For this part of the report, 10 crystals of space group Cmce were calculated with PBE+U in VASP, and their maximum atomic spin moment, band gap on the k-point mesh and volume per atom are given in the table. Zero stands for any gap under 0.1 eV. The mean atomic mass was not calculated in the runs. It was worked out from the chemical formula.

\begin{tabular}{lrrrr}
\hline
crystal & max. spin moment of an atom (μB) & gap on the k-point mesh (eV) & volume per atom (Å³) & mean atomic mass (u) \\
\hline
NiSn2F6 & 1.8 & 2.3 & 15.52 & 46 \\
Eu2Ge4Sn3 & 6.7 & 0.0 & 25.86 & 106 \\
RbSrMnO3 & 3.8 & 0.1 & 17.66 & 46 \\
EuGeN2 & 6.7 & 0.7 & 15.43 & 63 \\
KSrFeO3 & 4.1 & 3.1 & 16.91 & 38 \\
Eu3GaSn2Sb & 6.8 & 0.0 & 34.01 & 126 \\
Gd2GaCu2 & 7.0 & 0.0 & 20.60 & 102 \\
Ca4Ni2O7 & 1.2 & 0.5 & 12.40 & 30 \\
Eu2Pd5Sn4 & 6.8 & 0.0 & 23.49 & 119 \\
MnBBiO4 & 4.6 & 2.6 & 14.84 & 48 \\
\hline
\end{tabular}

Crystals with a larger volume per atom tended to have a smaller band gap on the k-point mesh. An exception to this was KSrFeO3: its volume per atom (16.91 Å³) was larger than that of Ca4Ni2O7 (12.40 Å³), but its band gap on the k-point mesh (3.1 eV) was larger than that of Ca4Ni2O7 (0.5 eV). NiSn2F6 and EuGeN2 had almost the same volume per atom (15.52 Å³ and 15.43 Å³), but their band gap on the k-point mesh differed clearly, at 2.3 eV and 0.7 eV.